**Poisson's ratio and bulk modulus of crystals that contain copper**

The Poisson's ratio and bulk modulus in this table came from MACE-MPA-0 calculations run in MACE, one for each of the 17 crystals that contain copper.

| crystal | structure | Poisson's ratio | bulk modulus (GPa) |
|---|---|---|---|
| CdCu5O6 | P3m1 | 0.4398 | 115.6 |
| AlCuAg | I4mm | 0.3939 | 98.5 |
| Zn4CuO5 | R3m | 0.3792 | 125.9 |
| LiCuIr2O6 | R3 | 0.3607 | 175.4 |
| CoNi2Cu3Sn2 | Pm | 0.3545 | 137.5 |
| LaYCu2O4 | P2/m | 0.3535 | 109.6 |
| Ga4CdCuO8 | F-43m | 0.3473 | 146.5 |
| Cu2HgSnSeS3 | Cm | 0.3451 | 56.0 |
| Cu3Pt | Cu3Au type | 0.3341 | 153.7 |
| AlCoCu2 | R3m | 0.3259 | 132.4 |
| Ta2CuAgO6 | R32 | 0.3233 | 185.1 |
| La2GaNi8Cu | P-6m2 | 0.3116 | 125.6 |
| Al5Ni2CuPtIr | Cm | 0.3015 | 140.4 |
| Cu2PS4 | I-42m | 0.2925 | 37.8 |
| NaLi3Cu4O4 | Imm2 | 0.2914 | 57.3 |
| Co2Cu | P-3m1 | 0.2875 | 176.4 |
| Fe2Co2Ni7Cu | P-4m2 | 0.2869 | 193.8 |

Here bulk modulus did not follow Poisson's ratio in either direction in any clear way. For Poisson's ratio, the range ran from 0.2869 for Fe2Co2Ni7Cu up to 0.4398 for CdCu5O6. With almost equal Poisson's ratios (0.2914 for NaLi3Cu4O4, 0.2869 for Fe2Co2Ni7Cu), the two still differed clearly in bulk modulus, 57.3 GPa against 193.8 GPa.